## Computed substitution energy, density of states near the Fermi level and change in volume per atom for a set of oxygen-doped crystals

Below we give the substitution energy, density of states near the Fermi level and change in volume per atom for 10 oxygen-doped crystals, as calculated with PBEsol in Quantum ESPRESSO.

| crystal | crystal structure | defect | substitution energy (eV) | DOS within 0.4 eV of the Fermi level (states/eV per atom) | change in volume (%) |
|---|---|---|---|---|---|
| ScN | rock salt | O-doped, cell of 32 atoms | -3.11 | 0.1 | -0.364 |
| Nb2WCN2 | P3m1 | O-doped, cell of 24 atoms | -1.20 | 0.1 | 0.110 |
| Zr3HfN4 | Pm-3m | O-doped, cell of 32 atoms | -1.39 | 0.3 | 0.116 |
| ZrN | rock salt | O-doped, cell of 32 atoms | -1.40 | 0.3 | 0.122 |
| Hf3NbN4 | Pm-3m | O-doped, cell of 32 atoms | -0.94 | 0.4 | 0.035 |
| TiN | NiAs type | O-doped, cell of 36 atoms | -1.85 | 0.4 | 0.079 |
| Ta2N | CdI2 type | O-doped, cell of 27 atoms | -0.02 | 0.4 | 0.169 |
| WMo3N4 | P-6m2 | O-doped, cell of 32 atoms | -0.05 | 0.4 | 0.488 |
| Ti2N | P4_2/mnm | O-doped, cell of 24 atoms | -1.39 | 0.5 | -0.095 |
| Ti4CN | I-4m2 | O-doped, cell of 30 atoms | -1.63 | 0.6 | -0.135 |

- A higher substitution energy mostly goes with a larger change in volume per atom in this set.
- The trend does not hold for O-doped Hf3NbN4 and O-doped ZrN. Although the substitution energy of O-doped Hf3NbN4 is higher (-0.94 eV against -1.40 eV), its change in volume per atom is smaller (0.035 % against 0.122 %).
- The table spans substitution energy values between -3.11 eV, for O-doped ScN, and -0.02 eV, for O-doped Ta2N.

The defects here are neutral. Their energies assume that atoms are exchanged with the pure elements.